Calculated volume per atom and density for elemental crystals

So what's in the table: 12 elemental crystals, with volume per atom and density for each, worked out using PBEsol in VASP.

```json
[
  {"crystal": "Br", "structure": "fcc", "volume per atom (Å³)": 24.1, "density (g/cm³)": 5.51},
  {"crystal": "C", "structure": "Cmme", "volume per atom (Å³)": 9.4, "density (g/cm³)": 2.12},
  {"crystal": "Ta", "structure": "fcc", "volume per atom (Å³)": 18.2, "density (g/cm³)": 16.46},
  {"crystal": "Si", "structure": "fcc", "volume per atom (Å³)": 14.1, "density (g/cm³)": 3.32},
  {"crystal": "Ti", "structure": "Pm-3m", "volume per atom (Å³)": 17.4, "density (g/cm³)": 4.58},
  {"crystal": "Al", "structure": "R3m", "volume per atom (Å³)": 16.2, "density (g/cm³)": 2.76},
  {"crystal": "Zr", "structure": "Pm-3m", "volume per atom (Å³)": 23.5, "density (g/cm³)": 6.44},
  {"crystal": "Y", "structure": "Pm", "volume per atom (Å³)": 31.1, "density (g/cm³)": 4.74},
  {"crystal": "Bi", "structure": "Pm-3m", "volume per atom (Å³)": 33.4, "density (g/cm³)": 10.40},
  {"crystal": "Cr", "structure": "Pm-3n", "volume per atom (Å³)": 11.3, "density (g/cm³)": 7.66},
  {"crystal": "Rb", "structure": "Pm-3n", "volume per atom (Å³)": 87.1, "density (g/cm³)": 1.63},
  {"crystal": "Cu", "structure": "I4/mmm", "volume per atom (Å³)": 11.4, "density (g/cm³)": 9.23}
]
```

The range of volume per atom runs from 9.4 Å³ for C up to 87.1 Å³ for Rb. Sorting by density doesn't put volume per atom in any recognisable order here. Density is the mean atomic mass divided by the volume per atom. With mass in u and volume in Å³, multiply by 1.6605 to get g/cm³.